The table below lists the Fermi velocity and density of 10 crystals of space group P4mm, as calculated with LDA in GPAW 26.7.0. Unlike the other quantities, the mean atomic mass is not calculated but derived from the chemical formula.

| crystal | mean atomic mass (u) | mean Fermi velocity (×10⁵ m/s) | density (g/cm³) |
|---|---|---|---|
| ZnAlGa | 54.03 | 12.441 | 5.475 |
| ZnAlGe | 55.00 | 11.227 | 5.430 |
| Al2CuAg | 56.34 | 8.664 | 6.477 |
| AlGaNiRu | 64.12 | 5.399 | 8.660 |
| Ni2TeSe | 80.99 | 3.875 | 7.757 |
| CuSnO2 | 53.56 | 3.527 | 6.220 |
| CoNiSiGe | 54.59 | 3.526 | 7.832 |
| TaAlCoRu | 91.98 | 3.333 | 11.467 |
| TiTaCuRu | 98.36 | 3.024 | 11.547 |
| TiTaAlRu | 89.22 | 2.573 | 9.722 |

The Fermi velocity ranges from 2.573 ×10⁵ m/s for TiTaAlRu to 12.441 ×10⁵ m/s for ZnAlGa. As a rule, though with some exceptions, the crystals with a higher Fermi velocity are those with a lower density. One departure concerns AlGaNiRu and CuSnO2. With a Fermi velocity of 5.399 ×10⁵ m/s, AlGaNiRu exceeds CuSnO2 (3.527 ×10⁵ m/s), while its density, at 8.660 g/cm³, is higher than that of CuSnO2, at 6.220 g/cm³. A mean Fermi velocity of 2.977 ×10⁵ m/s is found for the 3 crystals that contain tantalum, as against 6.951 ×10⁵ m/s for the rest of the table.